Computed maximum atomic spin moment and change in volume per atom across point defects in crystals that contain nickel

We report here the maximum atomic spin moment and change in volume per atom of 13 point defects in crystals that contain nickel. Each value comes from a PBE calculation run in GPAW 26.7.0.

```
crystal     crystal structure                                             defect  max. spin moment of an atom (μB)  change in volume (%)
Ti4Al11Ni                P4mm                                           9.09% Si                             0.001                  -1.5
Co2Ni2SiGe                 Pm                                             25% Au                             0.262                   6.9
Ni                     I4/mmm  12.5% Zn, +1.5% biaxial strain in the (001) plane                             0.566                   1.5
NiPd                     R-3m                                             25% In                             0.626                   3.7
Ni3Pd              Cu3Au type                                           16.7% Au                             0.819                   8.1
Li6NiCl8                Fm-3m                                           16.7% Zn                             0.867                  17.6
Co2NiCu3                P-3m1                                             25% Pd                             1.756                   4.0
NiPdGe                 P4/nmm                                           12.5% Fe                             1.929                  -1.0
FeNi                   P4/mmm                                             25% Cu                             2.632                   1.3
Fe2CoNi                P4/mmm                                             25% Cu                             2.751                   0.4
MnNi4Cu3               I4/mmm                                           16.7% Pd                             3.386                   2.4
MnNiGe               P6_3/mmc                                             25% Au                             3.503                  10.9
MnNi                CsCl type                                             25% Pt                             3.528                   6.7
```

Among these crystals, Li6NiCl8 with 16.7% Zn has the largest change in volume per atom (17.6 %), while Ti4Al11Ni with 9.09% Si has the smallest (-1.5 %). In this table, the change in volume per atom and the maximum atomic spin moment show no clear relation to each other.